Calculated mean nearest-neighbour distance, electronic permittivity and formation energy for crystals that contain arsenic

Values of mean nearest-neighbour distance, electronic permittivity and formation energy were calculated for 13 crystals that contain arsenic using PBEsol in VASP and are tabulated here.

```
crystal	structure	mean nearest-neighbour distance (Å)	electronic relative permittivity	formation energy (eV/atom)
Ca2AsI	P3m1	2.95	5.598	-1.437
Al4GaAs5	Imm2	2.46	10.274	-0.408
Al2AsP	Pmn2_1	2.39	8.990	-0.500
Al3AsP2	Cc	2.38	8.726	-0.525
AlGa3AsP3	Amm2	2.37	10.629	-0.417
Sr3LiAsO6	R-3c	2.07	3.811	-2.467
AgAsF4	Pmn2_1	2.07	3.734	-1.587
B5As2P3	R3m	1.97	9.571	-0.252
B3AsP2	P3m1	1.97	9.529	-0.281
PbAs2O6	P-31m	1.93	4.555	-1.385
LiHgAs3O6	R3	1.83	4.106	-1.160
NaAsF6	Fm-3m	1.82	1.740	-2.398
Li6AsPO8	Pm	1.75	2.713	-2.236
```

AlGa3AsP3 shows the highest electronic permittivity in the table (10.629). The lowest electronic permittivity belongs to NaAsF6 (1.740). The electronic permittivity mostly increases along with the formation energy, with some exceptions. Compare B5As2P3 and AlGa3AsP3: the formation energy is -0.252 eV/atom for B5As2P3 and -0.417 eV/atom for AlGa3AsP3, so B5As2P3 has the higher formation energy. Its electronic permittivity is nevertheless lower, at 9.571 against 10.629. Likewise, LiHgAs3O6 has a higher formation energy than Ca2AsI (-1.160 eV/atom and -1.437 eV/atom), while its electronic permittivity of 4.106 is lower than the 5.598 found for Ca2AsI. The 4 crystals that contain aluminium have a mean electronic permittivity of 9.655, against 5.040 for the others.